The table below lists the density and formation energy of 8 crystals of space group R-3m, which I calculated with optB86b-vdW in VASP 6.6.1.

| crystal | density (g/cm³) | formation energy (eV/atom) |
|---|---|---|
| Ti4AlMo2Sn | 6.7 | −0.30 |
| InSb | 6.9 | 0.01 |
| V2GaC | 6.4 | −0.51 |
| Zr3TiS8 | 3.6 | −1.65 |
| Ti2GaC | 5.4 | −0.81 |
| YZrN2 | 6.6 | −2.01 |
| ZrSiO4 | 5.3 | −2.65 |
| Ti4AlW2Sn | 9.0 | −0.23 |

Of all entries, Ti4AlW2Sn comes out with the highest density (9.0 g/cm³). The lowest density is that of Zr3TiS8, at 3.6 g/cm³. Sorting by formation energy roughly sorts by density too, since higher formation energies tend to come with higher densities. Ti2GaC and YZrN2 go against this. Ti2GaC has the higher formation energy of the two, −0.81 eV/atom compared with −2.01 eV/atom, but its density, 5.4 g/cm³, is lower than the 6.6 g/cm³ of YZrN2. Mean density: 5.2 g/cm³ for the 3 crystals that contain zirconium, 6.9 g/cm³ for the others.